### Computed electron affinity, band gap and ionisation energy for films that contain silicon

Calculations with AM05 in SIESTA 5.4.2 gave the electron affinity, band gap and ionisation energy of 7 films that contain silicon, which are collected in the table below. These calculations were based on structures that had earlier been relaxed with r2SCAN.

```
crystal        crystal structure             film  electron affinity (eV)  band gap (eV)  ionisation energy (eV)
SiO2(001)                   C2/c            3.4 Å                    3.52           4.90                   8.416
Y2Si2O7(010)              P2_1/c           16.2 Å                    1.81           4.40                   6.204
SiGeO4(001)               P2_1/c            4.7 Å                    3.56           4.25                   7.815
SiGe2(101)              I4_1/amd  7.7 Å, H-capped                    3.02           1.35                   4.375
ZnSiAsP(010)                  Cc            3.9 Å                    4.17           1.30                   5.469
Si3Sn(100)                  C2/m  6.6 Å, H-capped                    3.45           1.17                   4.626
Si2Ge3Sn(010)               Imm2  6.1 Å, H-capped                    3.05           1.09                   4.135
```

Of the crystals in the table, SiO2(001) had the largest band gap, at 4.90 eV, and Si2Ge3Sn(010) the smallest, at 1.09 eV. The ionisation energy and the band gap generally rose together: a higher ionisation energy mostly went with a larger band gap. Compared with Y2Si2O7(010), SiGeO4(001) had a higher ionisation energy, 7.815 eV against 6.204 eV, and yet a smaller band gap, 4.25 eV against 4.40 eV, contrary to the tendency. A mean band gap of 4.52 eV was found for the 3 crystals that contain oxygen, against 1.23 eV for the rest.